Volume per atom and net spin moment per atom of crystals that contain chromium, as calculated

What you see in the table are the volume per atom and net spin moment per atom of 12 crystals that contain chromium, calculated with PBE+U using VASP 6.6.1. The mean atomic mass is just the formula's atomic masses averaged, so it is not an output of the calculations.

| crystal | structure | mean atomic mass (u) | volume per atom (Å³) | net moment per atom (μB) |
|---|---|---|---|---|
| MnCrF5 | C2/c | 28.8 | 13.7 | 1.143 |
| NaTi2Cr6O13 | R-3 | 29.0 | 11.4 | 0.864 |
| Cr2AgO4 | spinel | 39.4 | 11.9 | 0.714 |
| Rb2NaCr3F12 | R-3m | 32.1 | 16.5 | 0.500 |
| YCrSeO6 | P-31c | 35.1 | 11.8 | 0.333 |
| RbCrAgF6 | Imma | 39.9 | 16.7 | 0.306 |
| Li4CrF7 | F-43m | 17.7 | 12.2 | 0.250 |
| Cs2CrOF4 | Cmcm | 51.2 | 21.7 | 0.250 |
| Zr2CrAg2F14 | C2 | 37.7 | 15.6 | 0.211 |
| Ca3ZnCrO6 | R-3c | 30.3 | 12.0 | 0.000 |
| KCr2F7 | Cmmm | 27.6 | 13.6 | 0.000 |
| KLaCrO4 | Cmme | 42.0 | 14.2 | 0.000 |

Take Cr2AgO4 and Ca3ZnCrO6, with volume per atom values of 11.9 Å³ and 12.0 Å³. Those are nearly the same, but the net spin moment per atom comes out as 0.714 μB for Cr2AgO4 and 0.000 μB for Ca3ZnCrO6. If you look for a relation between the volume per atom and the net spin moment per atom here, you won't find a clear one.